## Results for the maximum zone-centre phonon frequency without LO shift, volume per atom and minimum optical phonon frequency of crystals that contain barium

For 11 crystals that contain barium, the maximum zone-centre phonon frequency without LO shift, volume per atom and minimum optical phonon frequency were computed at the MACE-MPA-0+D3(BJ) level with MACE. The values are given in the table.

| crystal | max. phonon at Γ, no LO shift (cm⁻¹) | volume per atom (Å³) | min. optical phonon at Γ (cm⁻¹) |
|---|---|---|---|
| BaSr2Ti3O9 (P-3m1) | 795.6 | 12.310 | −119 |
| Ba2Ti3PbO9 (P4/mmm) | 706.3 | 12.690 | −178 |
| BaMgHfTiO6 (F-43m) | 844.0 | 12.913 | −253 |
| BaSn2PbO6 (Amm2) | 663.0 | 14.198 | −40 |
| BaCaZr2O6 (I-42m) | 761.8 | 14.206 | −112 |
| BaSnO3 (cubic perovskite) | 590.6 | 14.371 | 120 |
| BaGeO3 (R32) | 736.0 | 14.635 | −166 |
| Ba2LaTaO6 (R-3) | 755.1 | 16.322 | 29 |
| BaO2 (I4/mmm) | 928.5 | 17.079 | 171 |
| BaNaIn3P4 (P-43m) | 368.2 | 28.905 | 50 |
| BaYbPCl (R3m) | 234.3 | 29.419 | 76 |

Across the table, the volume per atom and the minimum optical phonon frequency mostly increased together. Against this tendency, the volume per atom of BaGeO3 (14.635 Å³) exceeded that of BaSn2PbO6 (14.198 Å³), while the minimum optical phonon frequency of BaGeO3, at −166 cm⁻¹, was lower than that of BaSn2PbO6, at −40 cm⁻¹. BaMgHfTiO6 and BaSr2Ti3O9 formed a further exception: the volume per atom of BaMgHfTiO6 was larger (12.913 Å³ against 12.310 Å³), whereas its minimum optical phonon frequency was lower (−253 cm⁻¹ against −119 cm⁻¹). For BaSnO3 and BaGeO3, the volume per atom was almost equal (14.371 Å³ against 14.635 Å³), whereas the minimum optical phonon frequency differed clearly (120 cm⁻¹ against −166 cm⁻¹). Of the crystals listed, BaYbPCl had the largest volume per atom (29.419 Å³) and BaSr2Ti3O9 the smallest (12.310 Å³). In the phonon table, negative frequencies denoted imaginary modes, which indicated that the structure was not stable in this form. Calculations of this kind did not establish whether all of these crystals can be made, and some exist only on paper.